Listed below are 7 crystals that contain silver with their elastic constant C44, shear modulus, minimum direct gap and longitudinal speed of sound, as obtained from LDA calculations in SIESTA.

| crystal | structure | C44 (GPa) | shear modulus (GPa) | minimum direct gap (eV) | longitudinal speed of sound (km/s) |
|---|---|---|---|---|---|
| TaAgO3 | cubic perovskite | 64.1 | 101 | 2.081 | 6.39 |
| MgAgF3 | cubic perovskite | 39.5 | 50 | 2.548 | 5.72 |
| AgH | wurtzite | 26.9 | 28 | 1.999 | 4.19 |
| AlAgTe2 | I-42d | 25.6 | 18 | 1.257 | 3.85 |
| LiAl2AgSe4 | I-4 | 24.1 | 17 | 2.191 | 4.17 |
| CaAg2GeO4 | I-42m | 7.7 | 10 | 0.354 | 4.68 |
| AgI | wurtzite | 4.4 | 5 | 1.393 | 2.84 |

The shear modulus follows the elastic constant C44 strictly: the two orderings of the crystals are the same throughout.